The band gaps of crystals that contain oxygen

Using PBEsol in SIESTA, the band gaps were calculated for 10 crystals that contain oxygen, and these values make up the table below. All calculations were done on structures that had previously been relaxed with r2SCAN. It should be said that the mean atomic mass does not come from the calculations but simply from the formula of each crystal. It should be kept in mind that calculations of this kind do not show whether all of these crystals can actually be made, and some of them exist only on paper.

```
crystal,structure,band gap (eV),mean atomic mass (u)
Al3GaO6,R3,4.876,24.7
Li3VO4,Pnma,3.915,17.0
NbAlO4,C2/m,3.480,30.6
LaScAl2O6,P-3m1,3.390,33.4
Y2MgO4,I4/mmm,3.036,38.0
BaHfGa2O6,P4/mmm,1.861,55.1
Hf2TiO6,P-3m1,1.831,55.6
K2NbBiO6,Fm-3m,0.272,47.6
Sr2NbPbO6,Fm-3m,0.000,57.1
Ba2TiVO6,P4/mmm,0.000,46.9
```

The mean band gap of the other crystals is 1.559 eV, while the 3 that contain aluminium reach a mean of 3.915 eV. Crystals with a larger band gap tend to have a lower mean atomic mass, although this is a general tendency and not a strict rule. An example that breaks the trend is Hf2TiO6, whose band gap of 1.831 eV is larger than the 0.000 eV of Ba2TiVO6, but whose mean atomic mass of 55.6 u is higher than the 46.9 u of Ba2TiVO6.